Each row of the table is one of 11 films with (110) faces. The columns hold electron affinity, surface energy and band gap, and these were computed in the unnamed code with PBE.

\begin{tabular}{lrrrrr}
\hline
crystal & crystal structure & film & electron affinity (eV) & surface energy (J/m²) & band gap (eV) \\
\hline
InAgSe2(110) & I-42d & 8.8 Å & 4.59 & 0.27 & 1.021 \\
AlAgSe2(110) & I-42d & 6.4 Å & 4.32 & 0.31 & 1.522 \\
Pb5Se3S2(110) & C2/m & 8.2 Å & 3.62 & 0.31 & 1.064 \\
Si2GeC(110) & Pmc2\_1 & 15.1 Å & 4.24 & 0.50 & 0.651 \\
TiO2(110) & C2/m & 10.7 Å & 4.50 & 0.57 & 2.781 \\
LiZnP(110) & half-Heusler & 14.2 Å & 2.99 & 0.59 & 1.135 \\
BeS(110) & zinc blende & 12.1 Å & 3.77 & 0.62 & 2.719 \\
BaS(110) & rock salt & 11.4 Å & 2.02 & 0.67 & 1.721 \\
Ba2ZnMoO6(110) & Fm-3m & 8.7 Å & 3.80 & 0.71 & 1.632 \\
CaO(110) & rock salt & 3.4 Å & 1.51 & 1.15 & 2.318 \\
MgO(110) & rock salt & 10.5 Å & 2.60 & 2.14 & 2.049 \\
\hline
\end{tabular}

Compare the columns for electron affinity and surface energy. Where the electron affinity is larger, the surface energy is mostly lower. Not every pair fits. Compare Ba2ZnMoO6(110) (electron affinity 3.80 eV, surface energy 0.71 J/m²) with LiZnP(110) (electron affinity 2.99 eV, surface energy 0.59 J/m²). The electron affinity is larger for Ba2ZnMoO6(110), and yet the surface energy is higher. The same kind of exception appears for TiO2(110) and Pb5Se3S2(110). Although TiO2(110) has the larger electron affinity of the two (4.50 eV against 3.62 eV), its surface energy of 0.57 J/m² is higher than that of Pb5Se3S2(110), which is 0.31 J/m². The 3 crystals that contain selenium have a mean electron affinity of 4.18 eV. For the rest, the mean is 3.18 eV.